Table of density and volume per atom, calculated with PBE in the unnamed plane-wave code, covering 12 crystals that contain boron. The mean atomic mass needs no calculation beyond the formula.

| crystal | structure | density (g/cm³) | mean atomic mass (u) | volume per atom (Å³) |
|---|---|---|---|---|
| RbReB2 | P4mm | 4.77 | 73.3 | 25.5 |
| Na2B5 | P4/mmm | 1.04 | 14.3 | 22.8 |
| BBi | zinc blende | 8.66 | 109.9 | 21.1 |
| AuBCl | P3m1 | 6.51 | 81.1 | 20.7 |
| Pt2B2Cl | P4mm | 7.20 | 89.4 | 20.6 |
| BBr2 | I4_1/amd | 4.70 | 56.9 | 20.1 |
| Si3B | Pmmn | 2.44 | 23.8 | 16.2 |
| CaScB2 | P4mm | 2.98 | 26.7 | 14.9 |
| PdB4 | P-6m2 | 5.42 | 29.9 | 9.2 |
| B6N | P6mm | 2.08 | 11.3 | 9.0 |
| CaB12 | Im-3m | 2.54 | 13.1 | 8.5 |
| Be3B2 | P-3m1 | 2.17 | 9.7 | 7.4 |

In crystals whose volume per atom is larger, the mean atomic mass is mostly higher. Na2B5 goes against this: its volume per atom is larger than that of BBr2 (22.8 Å³ against 20.1 Å³), yet its mean atomic mass of 14.3 u is lower than the 56.9 u of BBr2. RbReB2 has the largest volume per atom, at 25.5 Å³. Be3B2 has the smallest, at 7.4 Å³.

PBE generally overestimates volumes a little. Densities are therefore slightly underestimated.